For this exercise I calculated the formation energy and band gap of 8 crystals that contain strontium with PBE, running CP2K, and collected the results in the table below. Unlike the other columns, the mean atomic mass needs no calculation beyond the formula.

| crystal | mean atomic mass (u) | formation energy (eV/atom) | band gap (eV) |
|---|---|---|---|
| Sr3Hf3Al16 (C2/m) | 56 | −0.16 | 0.000 |
| SrHfAs6 (Cm) | 89 | −0.35 | 0.000 |
| Sr2NbRuO6 (C2/m) | 47 | −2.42 | 0.000 |
| Sr2MgWO6 (P4/mcc) | 48 | −2.69 | 1.768 |
| SrPb2TeO6 (Fm-3m) | 73 | −1.30 | 2.160 |
| Ba2SrHf3O9 (Cmmm) | 69 | −3.43 | 3.602 |
| SrCaHf2O6 (P4/mmm) | 58 | −3.36 | 3.759 |
| SrCaF4 (P4/mmm) | 34 | −3.89 | 6.745 |

In most cases, the crystals whose formation energy is higher are those whose band gap is smaller. There are exceptions, such as SrPb2TeO6 and Sr2NbRuO6: SrPb2TeO6 has the higher formation energy (−1.30 eV/atom against −2.42 eV/atom), yet its band gap is larger (2.160 eV against 0.000 eV). No crystal in the table has a formation energy above that of Sr3Hf3Al16 (−0.16 eV/atom) or below that of SrCaF4 (−3.89 eV/atom).